This table gives band gap on the k-point mesh and volume per atom for 17 crystals that contain oxygen. The values are not measured. They were calculated with PBE+U, using VASP. Gaps under 0.1 eV are given as zero. The column with the mean atomic mass was not calculated. It is obtained from the formula of each crystal.

| crystal | structure | gap on the k-point mesh (eV) | mean atomic mass (u) | volume per atom (Å³) |
|---|---|---|---|---|
| K2Hf4Cr2O13 | C2/m | 1.01 | 52.58 | 14.35 |
| Eu2ZrHfO6 | Fm-3m | 2.13 | 66.96 | 14.35 |
| Rb4V2O5 | P2_1/c | 0.98 | 47.61 | 20.06 |
| LiCrGeO4 | Pnma | 2.68 | 27.94 | 10.61 |
| Na2Ni2Si2O7 | Ama2 | 3.40 | 25.50 | 12.77 |
| Cr4B6O15 | P1 | 3.53 | 20.51 | 11.21 |
| V4MnNiO12 | C2 | 2.05 | 28.30 | 14.40 |
| CaNi2B2O7 | R-3c | 1.48 | 24.26 | 13.92 |
| Ba2SrNi2O5 | Immm | 1.56 | 55.97 | 16.10 |
| FeCo2O4 | Imma | 1.15 | 33.96 | 10.31 |
| MgCo2SnO6 | Amm2 | 0.73 | 35.69 | 11.56 |
| Li5Mn3Si2O10 | P1 | 1.14 | 20.78 | 9.08 |
| CrAgMo3O8 | Cm | 0.92 | 44.29 | 12.83 |
| Na3Ti7FeO17 | Cm | 2.34 | 26.14 | 12.55 |
| SrDyMn4O7 | C2 | 0.00 | 44.76 | 14.30 |
| Ba2CoGe2O7 | P-42_1m | 2.46 | 49.24 | 16.77 |
| Ba3Eu2Nb4O15 | P-3m1 | 0.85 | 55.31 | 14.50 |

As a rule of thumb for this table, the larger the volume per atom, the higher the mean atomic mass. Not every pair of crystals follows it. The tendency does not hold for Rb4V2O5 and Eu2ZrHfO6. For Rb4V2O5, the volume per atom is 20.06 Å³ and the mean atomic mass is 47.61 u. For Eu2ZrHfO6, they are 14.35 Å³ and 66.96 u. So Rb4V2O5 has the larger volume per atom but the lower mean atomic mass. Rb4V2O5 has the largest volume per atom, 20.06 Å³. Li5Mn3Si2O10 has the smallest, 9.08 Å³. Although Eu2ZrHfO6 and V4MnNiO12 are almost equal in volume per atom (14.35 Å³, 14.40 Å³), they differ clearly in mean atomic mass (66.96 u, 28.30 u). If we take the 3 crystals that contain barium, their average volume per atom is 15.79 Å³. The remaining crystals average 13.02 Å³.